Volume per atom, density and lattice parameter b for crystals of space group Pmmm

The following 9 crystals of space group Pmmm are listed with their volume per atom, density and lattice parameter b, as calculated in Quantum ESPRESSO with PW91.

\begin{tabular}{lrrr}
\hline
crystal & volume per atom (Å³) & density (g/cm³) & b (Å) \\
\hline
TiMoSi2 & 14.501 & 5.725 & 3.9454 \\
TiNbSi2 & 15.362 & 5.322 & 3.7750 \\
CuPt3 & 14.832 & 18.160 & 3.9096 \\
TiVSi2 & 13.837 & 4.650 & 3.7691 \\
Ti3WSi4 & 14.716 & 6.203 & 4.4533 \\
Ta3Al5 & 16.422 & 8.567 & 4.0832 \\
Ti3VSi4 & 14.266 & 4.465 & 4.2711 \\
Ti3TaSi4 & 15.034 & 6.032 & 4.4246 \\
TiTaSi2 & 15.330 & 7.718 & 3.7685 \\
\hline
\end{tabular}

The data show no clear dependence of lattice parameter b on volume per atom. The series TiVSi2 3.7691 Å, TiNbSi2 3.7750 Å, TiTaSi2 3.7685 Å replaces one element by the next below it in its group. The lattice parameter b rises at some steps and falls at others.

Volumes from PW91 are usually slightly above measured values, which makes densities slightly too low.